# The outward shift of the neighbours, density of states near the Fermi level and defect formation energy of niobium vacancies

Using the unnamed code with PBEsol, the outward shift of the neighbours, density of states near the Fermi level and defect formation energy were calculated for 16 niobium vacancies, and the results are gathered in the table.

| crystal | crystal structure | defect | mean outward shift of neighbours (Å) | DOS within 0.4 eV of the Fermi level (states/eV per atom) | defect formation energy (eV) |
|---|---|---|---|---|---|
| NbWTe4 | – | Nb vacancy, sheet, cell of 35 atoms | −0.27 | 0.540 | 2.8 |
| TiNb2MoSi8 | C222 | Nb vacancy, cell of 23 atoms | −0.08 | 0.345 | 3.2 |
| Nb7Ru | I4/mmm | Nb vacancy (site 1 of 3), cell of 31 atoms | −0.05 | 0.914 | 2.6 |
| TaNbAsP | Imm2 | Nb vacancy, cell of 35 atoms | −0.03 | 0.394 | 4.3 |
| Nb2AsP | Imm2 | Nb vacancy (next to 2 As and 4 P), cell of 35 atoms | −0.03 | 0.473 | 4.4 |
| Nb4Sn3 | I4/mmm | Nb vacancy (10-fold site), cell of 34 atoms | −0.01 | 0.597 | 2.0 |
| TaNbVN3 | P-6 | Nb vacancy, cell of 35 atoms | 0.01 | 0.266 | 4.6 |
| Hf3Nb2CN4 | R-3m | Nb vacancy, cell of 39 atoms | 0.03 | 0.291 | 2.6 |
| Nb2C | CdI2 type | Nb vacancy, −1% biaxial strain in the (0001) plane, cell of 26 atoms | 0.05 | 0.563 | 5.0 |
| Hf3Nb5N8 | Pmm2 | Nb vacancy (site 3 of 4), cell of 31 atoms | 0.07 | 0.295 | 2.1 |
| TaNb3VN5 | P3m1 | Nb vacancy (site 3 of 3), cell of 39 atoms | 0.07 | 0.263 | 4.0 |
| HfTaNbC3 | Imm2 | Nb vacancy, cell of 29 atoms | 0.08 | 0.260 | 5.7 |
| HfNbC2 | P4/mmm | Nb vacancy, cell of 31 atoms | 0.09 | 0.264 | 6.5 |
| Ta3Nb4VN8 | Cm | Nb vacancy (site 2 of 4), cell of 31 atoms | 0.10 | 0.247 | 4.0 |
| Nb5C2N3 | P-6m2 | Nb vacancy (next to 6 C), cell of 39 atoms | 0.12 | 0.360 | 4.9 |
| Nb2VWO8 | Cmm2 | Nb vacancy (site 2 of 2), cell of 23 atoms | 0.15 | 0.254 | 3.7 |

The outward shift of the neighbours spans from −0.27 Å for the Nb vacancy in NbWTe4 up to 0.15 Å for the Nb vacancy in Nb2VWO8. Looking down the table, the crystals with a higher density of states near the Fermi level mostly show a smaller outward shift of the neighbours. Not every crystal follows this pattern. Compare the Nb vacancy in Nb2C and the Nb vacancy in TiNb2MoSi8, whose density of states near the Fermi level values are 0.563 states/eV per atom and 0.345 states/eV per atom, respectively. Although the density of states near the Fermi level of the Nb vacancy in Nb2C is higher, its outward shift of the neighbours (0.05 Å) is larger than that of the Nb vacancy in TiNb2MoSi8 (−0.08 Å). A similar case is the Nb vacancy in Nb5C2N3 compared with the Nb vacancy in TaNb3VN5. Although the density of states near the Fermi level of the Nb vacancy in Nb5C2N3 is higher (0.360 states/eV per atom versus 0.263 states/eV per atom), its outward shift of the neighbours is larger, at 0.12 Å compared with 0.07 Å. The energies below are for neutral defects, where atoms are exchanged with the pure elements.